### Table of band gaps for crystals that contain oxygen

We calculated the band gaps of 9 crystals that contain oxygen with revPBE, using ABINIT, and collected the results in this table. The structures used here come from an earlier relaxation with PBEsol. The mean atomic mass is taken from the formula rather than from the calculations.

| crystal | structure | band gap (eV) | mean atomic mass (u) |
|---|---|---|---|
| MgSnO2 | P-6m2 | 0.00 | 43.8 |
| Li2VBiO6 | R3 | 1.24 | 37.0 |
| Li2NbVO6 | R-3 | 1.45 | 25.4 |
| MgZnO2 | P4/mmm | 1.67 | 30.4 |
| B6O | R-3m | 1.90 | 11.6 |
| ZrHfTi2O8 | P2 | 2.82 | 41.1 |
| TiO2 | P3_221 | 3.48 | 26.6 |
| Ti2GeO6 | C2 | 3.81 | 29.4 |
| NaIO3 | P2_13 | 3.84 | 39.6 |

Sorting by band gap doesn't bring the mean atomic mass into any clear order here. For the 3 crystals that contain titanium, the mean band gap comes to 3.37 eV. The remaining crystals average 1.68 eV. The band gap ranges from 0.00 eV for MgSnO2 up to 3.84 eV for NaIO3.